Below are calculated values for 6 crystals of space group P-6m2 that contain tin. The table gives the formation energy, density, bulk modulus and shear modulus, computed with SevenNet-0 in SevenNet.

```
crystal,formation energy (eV/atom),density (g/cm³),bulk modulus (GPa),shear modulus (GPa)
LaCeCu2Sn2,-0.5495,7.39,61,21.26
Ti6AlSn,-0.3383,5.16,111,16.20
GaCu6Sn,-0.0386,8.72,117,22.20
In2CdSnO6,-1.3384,6.49,119,18.77
MgIn2SnO6,-1.7049,5.94,133,31.28
In2CuSnO6,-1.2607,6.51,133,24.58
```

The shear modulus ranges from 16.20 GPa for Ti6AlSn to 31.28 GPa for MgIn2SnO6. Crystals with a higher shear modulus mostly have a higher bulk modulus as well. Compare LaCeCu2Sn2 with Ti6AlSn. The shear modulus is 21.26 GPa for LaCeCu2Sn2 and 16.20 GPa for Ti6AlSn. The bulk modulus is 61 GPa for LaCeCu2Sn2 and 111 GPa for Ti6AlSn, so it is lower for the crystal with the higher shear modulus. The mean shear modulus is 24.88 GPa for the 3 crystals that contain indium, and 19.89 GPa for the others.